**Calculated elastic constant C33 and lattice parameter c of crystals of space group P6_3/m**

Listed below are the elastic constant C33 and lattice parameter c of 10 crystals of space group P6_3/m, as calculated in the unnamed plane-wave code with PBEsol.

```
crystal,C33 (GPa),c (Å)
Si3N4,532.0,2.910
Nb3Te4,139.3,3.594
Nb3S4,180.3,3.344
Sn3As4,60.2,4.251
Nb3Se4,178.3,3.429
Sn3P4,81.4,4.067
Si3As3N,114.6,3.832
Ge3N4,407.8,3.085
Ge3Sb4,59.9,4.361
Si3Sb4,68.0,4.309
```

In most cases, a larger lattice parameter c is accompanied by a lower elastic constant C33. Compared with Sn3As4, Si3Sb4 has the larger lattice parameter c (4.309 Å against 4.251 Å) and nevertheless the higher elastic constant C33 (68.0 GPa against 60.2 GPa), contrary to the tendency. The elastic constant C33 decreases monotonically along Nb3S4 180.3 GPa, Nb3Se4 178.3 GPa, Nb3Te4 139.3 GPa, a series in which one element descends a group of the periodic table. Among the 3 crystals that contain nitrogen, the elastic constant C33 averages 351.5 GPa, whereas the remaining crystals average 109.6 GPa.